Calculated band gaps of crystals that contain oxygen

The table below lists the band gaps of 9 crystals that contain oxygen, as calculated with PBEsol in GPAW. The geometries entering the workflow had already been relaxed using LDA, not the method of the property calculations. The mean atomic mass is not a calculated result. It follows directly from the chemical formula.

```
crystal	structure	mean atomic mass (u)	band gap (eV)
InAgO	Cmme	79.6	0.000
ReBiO4	Cmcm	76.5	0.000
HfTiPb2O6	I4/m	73.7	2.081
TiNbPb2O6	P4/mmm	65.1	0.000
Ru2SnPbO6	R3	62.4	0.000
Sr2ZrSnS2O4	I4/m	51.3	2.799
BaSrTi2O6	Fm-3m	41.7	1.856
Sr2ZrTiO6	I4/m	41.0	2.785
YAl3O6	R3	26.6	5.190
```

For most pairs of crystals in the table, the one whose band gap is larger has the lower mean atomic mass. The comparison between HfTiPb2O6 and Ru2SnPbO6 departs from this pattern, since HfTiPb2O6 has the larger band gap, 2.081 eV against 0.000 eV, while its mean atomic mass is higher, 73.7 u against 62.4 u. Band gaps calculated with PBEsol are usually smaller than measured ones.